For 11 sheets that contain indium, the layer spacing, energy above the bulk and mean nearest-neighbour distance were calculated with SevenNet-l3i5+D3(BJ) in SevenNet 0.13.0 and collected in the table below.

| crystal | form | layer spacing (Å) | energy above the bulk (J/m²) | mean nearest-neighbour distance (Å) |
|---|---|---|---|---|
| InBiPCl | 2 layers | 7.561 | 0.59 | 2.813 |
| InSe | 3 layers | 4.510 | 0.48 | 2.688 |
| In6TeSe4S | 2 layers | 8.569 | 0.26 | 2.648 |
| GaIn5Se6 | 2 layers | 8.371 | 0.28 | 2.613 |
| In2SeS | 4 layers | 8.345 | 0.27 | 2.598 |
| GaInSe2 | 2 layers | 8.162 | 0.30 | 2.566 |
| GaIn3Se3S | 2 layers | 8.238 | 0.29 | 2.538 |
| GaIn2Se2S | 2 layers | 8.286 | 0.27 | 2.522 |
| GaIn3S4 | 2 layers | 8.030 | 0.26 | 2.455 |
| Ga4In2SeS5 | 2 layers | 7.907 | 0.28 | 2.402 |
| InCuP2Se6 | 2 layers | 6.341 | 0.32 | 2.282 |

Crystals with a higher energy above the bulk tended to have a smaller layer spacing. Compared with GaIn3S4, GaIn5Se6 had a higher energy above the bulk, 0.28 J/m² against 0.26 J/m², but a larger layer spacing, 8.371 Å against 8.030 Å, contrary to the tendency. Another exception was found for GaInSe2 and Ga4In2SeS5. Although GaInSe2 had the higher energy above the bulk, at 0.30 J/m² compared with 0.28 J/m² for Ga4In2SeS5, its layer spacing (8.162 Å) was larger than that of Ga4In2SeS5 (7.907 Å). Divided into the 6 crystals that contain sulfur and the remaining ones, the table gave mean values of layer spacing of 8.229 Å and 6.989 Å. In6TeSe4S showed the largest layer spacing in the table (8.569 Å), while the smallest layer spacing, 4.510 Å, was found for InSe.